Calculated lattice parameter c and formation energy for crystals of space group I-4 that contain arsenic

Recorded below are the lattice parameter c and formation energy of 12 crystals of space group I-4 that contain arsenic. Every value was calculated with HSE06 using the unnamed code.

```
crystal,c (Å),formation energy (eV/atom)
MgBeSi2As4,10.883,-0.31
BeCdSi2As4,10.926,-0.21
MgBePb2As4,12.034,-0.15
MgZnGe2As4,11.227,-0.29
MgBeGe2As4,11.179,-0.26
Zn2GeSnAs4,11.512,-0.25
ZnCdSi2As4,10.976,-0.24
Be2GeSnAs4,11.062,-0.25
ZnAlGaSiAs4,11.146,-0.41
Mg2SiGeAs4,10.899,-0.38
MgCdPb2As4,12.323,-0.14
Ag2AsPN4,7.713,0.24
```

Whether the lattice parameter c is high or low tells little about the formation energy of these crystals. The highest formation energy belongs to Ag2AsPN4 (0.24 eV/atom) and the lowest to ZnAlGaSiAs4 (−0.41 eV/atom). For the 5 crystals that contain silicon, the mean formation energy comes to −0.31 eV/atom. The remaining crystals average −0.16 eV/atom.

Calculations of this kind do not show whether all of these crystals can be made, and some of them exist only on paper.